Computed outward shift of the neighbours, defect formation energy, maximum shift of a host atom and density of states near the Fermi level for germanium vacancies

This entry gives the calculated outward shift of the neighbours, defect formation energy, maximum shift of a host atom and density of states near the Fermi level for 15 germanium vacancies, obtained with PBEsol in GPAW.

```json
[
  {"crystal": "Ta6GeSn", "crystal structure": "Pm-3", "defect": "Ge vacancy, cell of 31 atoms", "mean outward shift of neighbours (Å)": 0.06, "defect formation energy (eV)": 4.91, "max. shift of a host atom (Å)": 0.07, "DOS within 0.4 eV of the Fermi level (states/eV per atom)": 0.99},
  {"crystal": "Mo3Ge", "crystal structure": "Pm-3n", "defect": "Ge vacancy, cell of 31 atoms", "mean outward shift of neighbours (Å)": -0.05, "defect formation energy (eV)": 3.18, "max. shift of a host atom (Å)": 0.05, "DOS within 0.4 eV of the Fermi level (states/eV per atom)": 0.50},
  {"crystal": "WMoSi2Ge2", "crystal structure": "P4mm", "defect": "Ge vacancy (next to 1 Mo, 5 Si and 4 W), cell of 23 atoms", "mean outward shift of neighbours (Å)": -0.06, "defect formation energy (eV)": 2.42, "max. shift of a host atom (Å)": 0.22, "DOS within 0.4 eV of the Fermi level (states/eV per atom)": 0.37},
  {"crystal": "WSiGe", "crystal structure": "I4mm", "defect": "Ge vacancy, cell of 26 atoms", "mean outward shift of neighbours (Å)": -0.04, "defect formation energy (eV)": 2.15, "max. shift of a host atom (Å)": 0.22, "DOS within 0.4 eV of the Fermi level (states/eV per atom)": 0.34},
  {"crystal": "Si4Ge4SnC", "crystal structure": "Cm", "defect": "Ge vacancy (site 4 of 4), cell of 29 atoms", "mean outward shift of neighbours (Å)": -0.56, "defect formation energy (eV)": 1.66, "max. shift of a host atom (Å)": 0.95, "DOS within 0.4 eV of the Fermi level (states/eV per atom)": 0.27},
  {"crystal": "Ge3Sn", "crystal structure": "Cm", "defect": "Ge vacancy (site 8 of 9), cell of 23 atoms", "mean outward shift of neighbours (Å)": -0.31, "defect formation energy (eV)": 2.02, "max. shift of a host atom (Å)": 0.57, "DOS within 0.4 eV of the Fermi level (states/eV per atom)": 0.26},
  {"crystal": "Ge5Sn", "crystal structure": "P2/m", "defect": "Ge vacancy (site 1 of 5), cell of 23 atoms", "mean outward shift of neighbours (Å)": -0.47, "defect formation energy (eV)": 1.79, "max. shift of a host atom (Å)": 1.79, "DOS within 0.4 eV of the Fermi level (states/eV per atom)": 0.24},
  {"crystal": "Ge5Sn3", "crystal structure": "R3m", "defect": "Ge vacancy (site 4 of 5), cell of 31 atoms", "mean outward shift of neighbours (Å)": -0.51, "defect formation energy (eV)": 1.73, "max. shift of a host atom (Å)": 1.90, "DOS within 0.4 eV of the Fermi level (states/eV per atom)": 0.23},
  {"crystal": "Si2Ge5Sn", "crystal structure": "P3m1", "defect": "Ge vacancy (next to 3 Si and 1 Sn), cell of 31 atoms", "mean outward shift of neighbours (Å)": -0.54, "defect formation energy (eV)": 1.33, "max. shift of a host atom (Å)": 2.19, "DOS within 0.4 eV of the Fermi level (states/eV per atom)": 0.23},
  {"crystal": "SiGe7", "crystal structure": "R3", "defect": "Ge vacancy (site 2 of 3), cell of 31 atoms", "mean outward shift of neighbours (Å)": -0.49, "defect formation energy (eV)": 0.93, "max. shift of a host atom (Å)": 1.18, "DOS within 0.4 eV of the Fermi level (states/eV per atom)": 0.22},
  {"crystal": "Si4Ge5Sn", "crystal structure": "R3m", "defect": "Ge vacancy (site 2 of 5), cell of 29 atoms", "mean outward shift of neighbours (Å)": -0.61, "defect formation energy (eV)": 2.44, "max. shift of a host atom (Å)": 2.06, "DOS within 0.4 eV of the Fermi level (states/eV per atom)": 0.21},
  {"crystal": "Ge7Sn", "crystal structure": "Amm2", "defect": "Ge vacancy (site 2 of 5), cell of 31 atoms", "mean outward shift of neighbours (Å)": -0.46, "defect formation energy (eV)": 1.61, "max. shift of a host atom (Å)": 1.44, "DOS within 0.4 eV of the Fermi level (states/eV per atom)": 0.19},
  {"crystal": "Si2Ge5C", "crystal structure": "P3m1", "defect": "Ge vacancy (site 3 of 5), cell of 31 atoms", "mean outward shift of neighbours (Å)": 0.25, "defect formation energy (eV)": 2.49, "max. shift of a host atom (Å)": 0.48, "DOS within 0.4 eV of the Fermi level (states/eV per atom)": 0.19},
  {"crystal": "Si2GeC", "crystal structure": "R3m", "defect": "Ge vacancy, cell of 27 atoms", "mean outward shift of neighbours (Å)": -0.36, "defect formation energy (eV)": -1.88, "max. shift of a host atom (Å)": 0.52, "DOS within 0.4 eV of the Fermi level (states/eV per atom)": 0.16},
  {"crystal": "Ge2PbC3", "crystal structure": "P3m1", "defect": "Ge vacancy (site 1 of 2), cell of 23 atoms", "mean outward shift of neighbours (Å)": 0.25, "defect formation energy (eV)": 0.90, "max. shift of a host atom (Å)": 0.26, "DOS within 0.4 eV of the Fermi level (states/eV per atom)": 0.16}
]
```

The mean outward shift of the neighbours is -0.42 Å for the 8 crystals that contain tin and -0.07 Å for all other entries. The maximum shift of a host atom and the outward shift of the neighbours mostly run in opposite directions: a larger maximum shift of a host atom usually comes with a smaller outward shift of the neighbours.

One exception involves the Ge vacancy in Si2Ge5C and the Ge vacancy in Mo3Ge. The maximum shift of a host atom of the Ge vacancy in Si2Ge5C (0.48 Å) exceeds that of the Ge vacancy in Mo3Ge (0.05 Å), while its outward shift of the neighbours (0.25 Å) is larger than that of the Ge vacancy in Mo3Ge (-0.05 Å). Another exception appears with the Ge vacancy in Si4Ge4SnC and the Ge vacancy in Ge5Sn. Although the Ge vacancy in Ge5Sn has the larger maximum shift of a host atom, 1.79 Å compared with 0.95 Å for the Ge vacancy in Si4Ge4SnC, its outward shift of the neighbours of -0.47 Å is larger than that of the Ge vacancy in Si4Ge4SnC, which is -0.56 Å. The defects are neutral, and their energies refer to atoms exchanged with the pure elements.